## Calculated volume per atom, effective electron mass and effective hole mass of crystals that contain nitrogen

Using VASP at the r2SCAN+D4 level, we have calculated the volume per atom, effective electron mass and effective hole mass of 8 crystals that contain nitrogen. The results are collected in the table below.

<table>
<tr><th>crystal</th><th>structure</th><th>volume per atom (Å³)</th><th>electron mass (mₑ)</th><th>hole mass (mₑ)</th></tr>
<tr><td>AgNO2</td><td>Imm2</td><td>12.9</td><td>1.70</td><td>1.62</td></tr>
<tr><td>CsCN</td><td>Amm2</td><td>25.2</td><td>0.68</td><td>1.91</td></tr>
<tr><td>GaB7N8</td><td>Imm2</td><td>9.8</td><td>0.63</td><td>0.78</td></tr>
<tr><td>Al4PN3</td><td>Cm</td><td>12.5</td><td>0.29</td><td>0.40</td></tr>
<tr><td>ZnSiN2</td><td>R3m</td><td>10.4</td><td>0.26</td><td>0.69</td></tr>
<tr><td>GaAlN2</td><td>P3m1</td><td>10.8</td><td>0.25</td><td>0.69</td></tr>
<tr><td>Al2Ga3N5</td><td>R3m</td><td>10.9</td><td>0.24</td><td>0.58</td></tr>
<tr><td>Zn2IN</td><td>P3m1</td><td>19.6</td><td>0.11</td><td>0.24</td></tr>
</table>

Across the table, the volume per atom spans from 9.8 Å³ in GaB7N8 up to 25.2 Å³ in CsCN. For the crystals listed, knowledge of the volume per atom gives little indication of the effective electron mass. Among the 3 crystals that contain gallium, the mean volume per atom is 10.5 Å³. The remaining crystals have a mean of 16.1 Å³.